Here are 7 crystals of three elements with their mean nearest-neighbour distance, effective electron mass and effective hole mass. Every value comes from a PBE calculation run in VASP 6.6.1.

```
crystal          structure  mean nearest-neighbour distance (Å)  electron mass (mₑ)  hole mass (mₑ)
RbPbCl3   cubic perovskite                               3.0881               0.283             0.2
Ga3InP4                 Pm                               2.4024               0.109             0.2
Al2In3P5               R3m                               2.4543               0.105             0.2
Sc5AlN6              P-6m2                               2.1153               0.456             0.4
B6P5N                 P31m                               1.8043               0.339             0.4
Mg4Zn3O7               R3m                               2.1343               0.309             1.2
Bi3PO7                 P-1                               1.9274               0.667             1.6
```

No crystal in the table exceeds the mean nearest-neighbour distance of RbPbCl3, at 3.0881 Å, and none falls below that of B6P5N, at 1.8043 Å. Here effective electron mass and mean nearest-neighbour distance pull in opposite directions. Where the effective electron mass is larger, the mean nearest-neighbour distance is usually smaller. Not every crystal fits. RbPbCl3 has an effective electron mass of 0.283 mₑ and Ga3InP4 one of 0.109 mₑ, so the effective electron mass of RbPbCl3 is larger. Yet the mean nearest-neighbour distance of RbPbCl3 is larger: 3.0881 Å against 2.4024 Å.